## Comparing crystals of space group Immm by transverse speed of sound, bulk modulus, shear modulus and density

The table below lists the transverse speed of sound, bulk modulus, shear modulus and density of 15 crystals of space group Immm, all calculated with PBEsol in the unnamed plane-wave code.

<table>
<tr><th>crystal</th><th>transverse speed of sound (km/s)</th><th>bulk modulus (GPa)</th><th>shear modulus (GPa)</th><th>density (g/cm³)</th></tr>
<tr><td>Sc2AlSi2</td><td>4.607</td><td>106.4</td><td>71.04</td><td>3.35</td></tr>
<tr><td>Mg2SnS3</td><td>3.213</td><td>69.7</td><td>37.93</td><td>3.67</td></tr>
<tr><td>Sc4AlN5</td><td>6.132</td><td>218.2</td><td>162.55</td><td>4.32</td></tr>
<tr><td>Mg2SnSe3</td><td>2.584</td><td>60.4</td><td>33.02</td><td>4.95</td></tr>
<tr><td>Ge3Se2S</td><td>3.034</td><td>67.9</td><td>50.29</td><td>5.46</td></tr>
<tr><td>Sr2CuO3</td><td>3.263</td><td>107.5</td><td>59.59</td><td>5.60</td></tr>
<tr><td>Sn3Se2S</td><td>2.315</td><td>57.1</td><td>31.83</td><td>5.94</td></tr>
<tr><td>V3CN2</td><td>5.460</td><td>332.0</td><td>185.95</td><td>6.24</td></tr>
<tr><td>Y2TaAs3O</td><td>2.430</td><td>109.0</td><td>40.49</td><td>6.86</td></tr>
<tr><td>Pb3Se2S</td><td>1.944</td><td>55.6</td><td>30.86</td><td>8.17</td></tr>
<tr><td>IrRu3O8</td><td>3.485</td><td>289.7</td><td>101.40</td><td>8.35</td></tr>
<tr><td>Zr2HfN3</td><td>4.125</td><td>274.2</td><td>162.69</td><td>9.56</td></tr>
<tr><td>VMo3</td><td>3.455</td><td>262.7</td><td>114.24</td><td>9.57</td></tr>
<tr><td>NbMo3</td><td>3.338</td><td>255.9</td><td>111.44</td><td>10.00</td></tr>
<tr><td>Ir3RuO8</td><td>3.144</td><td>296.6</td><td>105.47</td><td>10.67</td></tr>
</table>

- The transverse speed of sound ranges from 1.944 km/s for Pb3Se2S up to 6.132 km/s for Sc4AlN5.
- On the whole, the transverse speed of sound and the shear modulus go up together: a higher transverse speed of sound tends to come with a higher shear modulus.
- Sc2AlSi2 and VMo3 go the other way. Although the transverse speed of sound of Sc2AlSi2 (4.607 km/s) is higher than that of VMo3 (3.455 km/s), the shear modulus of Sc2AlSi2 (71.04 GPa) is lower than that of VMo3 (114.24 GPa).